Films with (001) faces that contain oxygen compared by mean nearest-neighbour distance and band gap

The table lists the mean nearest-neighbour distance and band gap of 16 films with (001) faces that contain oxygen, calculated with LDA in Quantum ESPRESSO 7.5.

\begin{tabular}{lrrrr}
\hline
crystal & crystal structure & film & mean nearest-neighbour distance (Å) & band gap (eV) \\
\hline
MgCdO2(001) & – & 8 Å, Cd at the surface & 2.087 & 0.165 \\
MgO(001) & – & 8 Å, Mg at the surface & 2.074 & 3.725 \\
ZrO2(001) & P2\_1/c & 10.3 Å & 2.008 & 3.471 \\
YTiO3(001) & Pnma & 10.4 Å & 1.999 & 0.000 \\
MgCuO2(001) & I4\_1/amd & 6.8 Å & 1.994 & 0.000 \\
LaTaO4(001) & P2\_1/c & 7.6 Å & 1.968 & 4.009 \\
Ti3Se2O4(001) & – & 9 Å, Se at the surface & 1.950 & 0.000 \\
TaNO(001) & P2\_1/c & 7.6 Å & 1.945 & 1.775 \\
CoNi2O3(001) & Immm & 8.9 Å & 1.934 & 0.000 \\
Ti3S2O4(001) & – & 9 Å, S at the surface & 1.911 & 0.471 \\
WPbO4(001) & I4\_1/a & 8.7 Å & 1.906 & 2.717 \\
Ti3O5(001) & Cmcm & 4.9 Å & 1.839 & 0.710 \\
AlGaO3(001) & C2/m & 11.0 Å & 1.828 & 1.623 \\
TiO2(001) & – & 9 Å, O at the surface & 1.795 & 2.472 \\
Al2O3(001) & C2/m & 10.9 Å & 1.754 & 2.904 \\
SiO2(001) & P4\_12\_12 & 6.8 Å & 1.574 & 3.619 \\
\hline
\end{tabular}

Averaged over the 5 crystals that contain titanium, the band gap is 0.731 eV, compared with 2.183 eV for the remaining crystals. A clear trend of the mean nearest-neighbour distance with the band gap is not found for these crystals.